**Band gap, energy above the bulk and electron affinity computed for single layers**

What follows is a table of band gap, energy above the bulk and electron affinity for 12 single layers, computed with rev-vdW-DF2 in VASP.

```
crystal    band gap (eV)  energy above the bulk (J/m²)  electron affinity (eV)
MgH2O2             3.029                         0.473                     1.6
SiC                2.505                         0.438                     2.7
GeAs               1.367                         0.410                     4.0
As2S3              1.966                         0.348                     4.0
ZrSn2Se6           0.220                         0.305                     5.8
TiZnAs2S8          0.370                         0.284                     5.7
GaSBr              1.391                         0.242                     5.1
NbS2Br2            1.579                         0.237                     4.2
CrGaS2Br2          0.414                         0.233                     5.6
MnI2               0.912                         0.224                     4.6
PbI2               2.529                         0.169                     4.0
PbBr2              2.785                         0.157                     4.4
```

The electron affinity is largest for ZrSn2Se6 (5.8 eV) and smallest for MgH2O2 (1.6 eV). As a rough guide, the crystals whose electron affinity is larger are mostly the ones whose band gap is smaller. The tendency does not hold for PbBr2 and GeAs. Although PbBr2 has a larger electron affinity (4.4 eV against 4.0 eV), its band gap (2.785 eV) is larger than that of GeAs (1.367 eV).